Crystals that contain nickel compared by density, formation energy and mean nearest-neighbour distance

This table gives calculated density, formation energy and mean nearest-neighbour distance of 9 crystals that contain nickel. The calculations were done with PBEsol in VASP.

```
crystal             density (g/cm³)  formation energy (eV/atom)  mean nearest-neighbour distance (Å)
Fe5CoNi2B8 (Pm)                7.32                      -0.432                               1.9493
HfNi3PtSi (P3m1)              12.08                      -0.481                               2.4074
NiPdGe (P-62m)                 9.94                      -0.377                               2.4794
Ni3Ag (Cu3Au type)             9.89                       0.222                               2.5642
Al10NiW (P312)                 4.73                      -0.081                               2.7301
NiRhRu (I4mm)                 11.63                       0.077                               2.5650
Ni3IrSi2Ge2 (Pm)               9.01                      -0.500                               2.3290
CoNi2PdPt (Pc)                12.78                       0.031                               2.5243
NiAgPCl (R3m)                  5.92                      -0.193                               2.3255
```

The mean nearest-neighbour distance ranges from 1.9493 Å for Fe5CoNi2B8 to 2.7301 Å for Al10NiW. A higher formation energy tends to come with a larger mean nearest-neighbour distance. The trend does not always hold. Fe5CoNi2B8 has a higher formation energy than Ni3IrSi2Ge2 (-0.432 eV/atom against -0.500 eV/atom), yet its mean nearest-neighbour distance is smaller: 1.9493 Å compared with 2.3290 Å. A further case is Ni3Ag against Al10NiW. Although Ni3Ag has the higher formation energy (0.222 eV/atom versus -0.081 eV/atom), its mean nearest-neighbour distance is smaller, at 2.5642 Å compared with 2.7301 Å for Al10NiW.